Comparison of films with (001) faces by ionisation energy and band gap

The table lists the ionisation energy and band gap of 7 films with (001) faces, calculated with optB88-vdW in CP2K 2026.2. The crystal structures had been relaxed beforehand with PBE.

| crystal | crystal structure | film | ionisation energy (eV) | band gap (eV) |
|---|---|---|---|---|
| ScN(001) | rock salt | 9.0 Å | 3.85 | 0.1 |
| Si(001) | diamond | 5.5 Å, H-capped | 5.59 | 2.3 |
| PtBiTe(001) | P2_13 | 6.8 Å | 4.50 | 0.2 |
| GeO2(001) | – | 9 Å, O at the surface | 7.28 | 0.5 |
| SiGeO4(001) | P2_1 | 14.3 Å | 8.27 | 2.6 |
| TiWO4(001) | P2_1/c | 5.0 Å | 5.19 | 0.4 |
| TiGe2O6(001) | C2 | 11.7 Å | 8.68 | 3.5 |

The band gap ranges from 0.1 eV for ScN(001) to 3.5 eV for TiGe2O6(001). Crystals with a larger band gap tend to have a higher ionisation energy as well. One departure from this trend concerns Si(001) and GeO2(001). Although the band gap of Si(001) is larger (2.3 eV versus 0.5 eV), its ionisation energy is lower (5.59 eV versus 7.28 eV).